Table of density and mean nearest-neighbour distance for crystals of space group Imm2

For 14 crystals of space group Imm2, the density and mean nearest-neighbour distance were calculated with SevenNet-0 using SevenNet, and the results are collected in the table below. Note on the mean atomic mass: it follows from the composition and is not an output of the calculations.

```
crystal     mean atomic mass (u)  density (g/cm³)  mean nearest-neighbour distance (Å)
LaYAl2O6                      38              5.8                                 2.00
TiAl2Cu                       41              4.6                                 2.53
HfTi2CN2                      52              8.2                                 2.15
ZrHfAlN3                      56              8.4                                 2.13
FeCoNi                        58              8.7                                 2.48
CoNiCu2                       61              9.0                                 2.49
SiGe3                         61              4.5                                 2.44
Al2In3As5                     77              4.8                                 2.55
W2MoN3                        84             13.5                                 2.18
ZrHf3N4                       85             12.0                                 2.26
ScTaNb2Mn2                    87              8.7                                 2.63
NiPtW                        146             17.3                                 2.64
RuRe3                        165             18.5                                 2.71
ZrHfRe2W2                    168             15.4                                 2.79
```

In terms of mean nearest-neighbour distance, the extremes are ZrHfRe2W2 (2.79 Å) and LaYAl2O6 (2.00 Å). As a rule, though not in every case, the mean nearest-neighbour distance is larger where the mean atomic mass is higher. W2MoN3 and TiAl2Cu go against this tendency. W2MoN3 has the higher mean atomic mass (84 u against 41 u), yet its mean nearest-neighbour distance is smaller (2.18 Å against 2.53 Å).